Band gaps of crystals that contain gallium

We calculate the band gaps of 18 crystals that contain gallium with LDA in ABINIT 10.8.3, and the following table reports the results. The geometries rest on r2SCAN, with which we relax each crystal before the calculations reported here. The column of mean atomic masses follows from the formulas and owes nothing to the calculations.

| crystal | band gap (eV) | mean atomic mass (u) |
|---|---|---|
| GaRu (CsCl type) | 0.0 | 85.4 |
| Al3GaSb4 (P-43m) | 0.3 | 79.7 |
| Ga2SbP (R3m) | 0.0 | 73.0 |
| Ga3SbAsP (Cm) | 0.1 | 72.8 |
| GaAg2BiO4 (P-3m1) | 0.5 | 69.8 |
| GaBSbAs (Pmm2) | 0.0 | 69.3 |
| GaIn3P4 (Pm) | 0.4 | 67.3 |
| KGaTeO (Pmm2) | 0.0 | 63.1 |
| Cs2AlGaS4 (C2) | 2.9 | 61.3 |
| GaP (zinc blende) | 1.4 | 50.3 |
| Al2GaInP4 (Pm) | 1.4 | 45.3 |
| GaN (P4_2/mnm) | 1.9 | 41.9 |
| ScAl4Ga2InP8 (Pm) | 1.0 | 40.9 |
| YGa2BN4 (P3m1) | 1.8 | 36.9 |
| ScNb2GaO8 (C222) | 2.0 | 35.7 |
| Al3GaP4 (Cm) | 1.5 | 34.3 |
| Al3GaP4 (Pm) | 1.5 | 34.3 |
| ScAlGa2N4 (Pm) | 2.8 | 33.4 |

Averaged over the 3 crystals that contain nitrogen, the band gap is 2.2 eV. For the rest of the table it is 0.9 eV. A higher mean atomic mass tends to go with a smaller band gap in this table. One exception concerns Cs2AlGaS4 and Al3GaP4 (Cm): Cs2AlGaS4 has the higher mean atomic mass, 61.3 u compared with 34.3 u, but its band gap, 2.9 eV, is larger than the 1.5 eV of Al3GaP4 (Cm). A comparison of Al3GaSb4 with GaBSbAs gives one more exception. The mean atomic mass is higher for Al3GaSb4 (79.7 u) than for GaBSbAs (69.3 u), but the band gap is larger for Al3GaSb4 (0.3 eV) than for GaBSbAs (0.0 eV). Measured band gaps usually exceed those that LDA gives.